This table holds 13 point defects in crystals that contain zirconium. For each one it gives the change in volume per atom and distance to the site's neighbours, as calculated with PBE in the unnamed code.

| crystal | crystal structure | defect | change in volume (%) | mean distance to neighbours (Å) |
|---|---|---|---|---|
| ZrNiF6 | Fm-3m | Cr-doped, cell of 32 atoms | 1.4 | 2.00 |
| ZrHfTiN3 | Imm2 | C-doped, cell of 30 atoms | 0.5 | 2.22 |
| Zr2Hf2NbN5 | R3m | 16.7% Ti | -1.3 | 2.24 |
| ZrHf3C4 | Pmmm | V-doped, cell of 32 atoms | -1.9 | 2.25 |
| ZrSeF2 | P4/mmm | Sb-doped, cell of 32 atoms | 2.7 | 2.27 |
| Zr4WC5 | R-3m | Hf-doped, cell of 40 atoms | -0.1 | 2.32 |
| ZrTi2N3 | I4/mmm | Pb-doped, cell of 30 atoms | 4.7 | 2.42 |
| Zr4CN3 | Pmmm | Se-doped, cell of 32 atoms | 3.8 | 2.54 |
| Zr2CrB2 | P4/mbm | Hf-doped, cell of 30 atoms | -0.3 | 2.64 |
| Zr2HfTiSi4 | Pm | 12.5% Nb | -1.0 | 2.69 |
| Zr4Co7Ge6 | Im-3m | Hf-doped, cell of 34 atoms | -0.2 | 2.80 |
| Ba2ZrHfO6 | P4/mmm | Sr-doped, cell of 40 atoms | -0.5 | 2.95 |
| Zr2Au | I4/mmm | Cd-doped, cell of 27 atoms | 0.5 | 3.09 |

Of all crystals here, Pb-doped ZrTi2N3 has the largest change in volume per atom. Its value is 4.7 %. The smallest change in volume per atom belongs to V-doped ZrHf3C4, with -1.9 %. The change in volume per atom does not follow the distance to the site's neighbours in any clear way here. The change in volume per atom averages -0.8 % over the 5 crystals that contain hafnium. Over the other crystals it averages 1.6 %. V-doped ZrHf3C4 and Sb-doped ZrSeF2 are close in distance to the site's neighbours, with 2.25 Å and 2.27 Å. In change in volume per atom they are far apart, at -1.9 % and 2.7 %.